Crystals of space group Cmcm: minimum direct gap and volume per atom

We look at 16 crystals of space group Cmcm. The table gives their minimum direct gap and volume per atom. The values were calculated in VASP with r2SCAN+D3(BJ). Note the mean atomic mass column. It is taken from the formula, not from the calculations.

```
crystal    minimum direct gap (eV)  volume per atom (Å³)  mean atomic mass (u)
CuBiTeCl2                    1.413                25.195                 94.21
AgBiSCl2                     1.334                23.681                 83.96
CuBiSeCl2                    0.871                22.637                 84.48
LiBiSCl2                     2.822                21.567                 63.78
CuBiSCl2                     0.803                21.329                 75.10
AgBiCl2O                     1.619                20.901                 80.75
CuBiCl2O                     0.370                18.669                 71.89
NbAgSe2O7                    1.739                13.757                 42.79
NaNbSe2O7                    2.834                13.626                 35.08
AuC2N3                       2.468                13.611                 43.84
AgC2N3                       3.360                13.455                 28.99
LiNbSe2O7                    2.761                13.166                 33.62
NbCuSe2O7                    0.295                13.149                 38.76
CuC2N3                       2.429                12.711                 21.60
LiC2N3                       4.480                10.819                 12.16
MgSiO3                       6.169                 8.013                 20.08
```

- MgSiO3 has the largest minimum direct gap in the table, 6.169 eV. The smallest minimum direct gap belongs to NbCuSe2O7, with 0.295 eV.
- As a rule, the mean atomic mass is lower in the crystals whose minimum direct gap is larger. The rule is not strict.
- The trend has exceptions. One is AgBiCl2O. Its minimum direct gap is 1.619 eV, above the 0.295 eV of NbCuSe2O7. But its mean atomic mass, 80.75 u, is higher than the 38.76 u of NbCuSe2O7.
- Compare CuBiTeCl2 and CuBiCl2O as well. The minimum direct gap is 1.413 eV for CuBiTeCl2 and 0.370 eV for CuBiCl2O. The larger minimum direct gap thus belongs to CuBiTeCl2. Even so, the mean atomic mass of CuBiTeCl2 (94.21 u) is higher than that of CuBiCl2O (71.89 u).
- Going down the group in CuBiSCl2 0.803 eV, CuBiSeCl2 0.871 eV, CuBiTeCl2 1.413 eV, the minimum direct gap rises step by step.
- Split the table in two. The 6 crystals that contain copper have a mean minimum direct gap of 1.030 eV. The rest have 2.959 eV.

These calculations do not show whether all of these crystals can be made. Some exist only on paper.